Results for the Young's modulus, Poisson's ratio and bulk modulus of crystals that contain aluminium

We calculated the Young's modulus, Poisson's ratio and bulk modulus of 16 crystals that contain aluminium with SevenNet-l3i5+D3(BJ), using SevenNet, and collected the results in the table below.

```
crystal	Young's modulus (GPa)	Poisson's ratio	bulk modulus (GPa)
Sc4AlN5 (I4/mmm)	364.71	0.2234	220
Sc4AlN5 (C2/m)	341.85	0.2322	213
YAlO3 (Imma)	233.36	0.2999	194
Al3InP2O10 (P1)	170.50	0.2288	105
AlGaIn2O6 (Cm)	136.32	0.3594	162
Mg4Al6SO12 (I-43m)	105.48	0.3203	98
Al4GaAsP4 (I-4)	103.19	0.3098	90
KZr2AlO6 (Pmmm)	101.06	0.3873	150
Al3In2P5 (R3m)	88.33	0.2917	71
Al6Cd4SO12 (I-43m)	86.52	0.3574	101
Al4GaAs4P (I-4)	82.54	0.3220	77
Zn2AlAgO4 (I-42m)	76.31	0.3964	123
Al4SbAs2P (Amm2)	72.80	0.3115	64
Al2Cd2Se5 (P-3m1)	45.04	0.3109	40
AlGaAg2S4 (I-4)	39.87	0.4049	70
AlAgS2 (I-42d)	38.91	0.4099	72
```

Of the crystals listed, Sc4AlN5 (I4/mmm) had the highest Young's modulus (364.71 GPa) and AlAgS2 the lowest (38.91 GPa). The data showed a general tendency for the bulk modulus to be higher where the Young's modulus was higher. Against this tendency, the Young's modulus of Al4GaAsP4 (103.19 GPa) exceeded that of Zn2AlAgO4 (76.31 GPa), while the bulk modulus of Al4GaAsP4, at 90 GPa, was lower than that of Zn2AlAgO4, at 123 GPa. Calculations of this kind did not establish whether all of these crystals can be made, and some exist only on paper.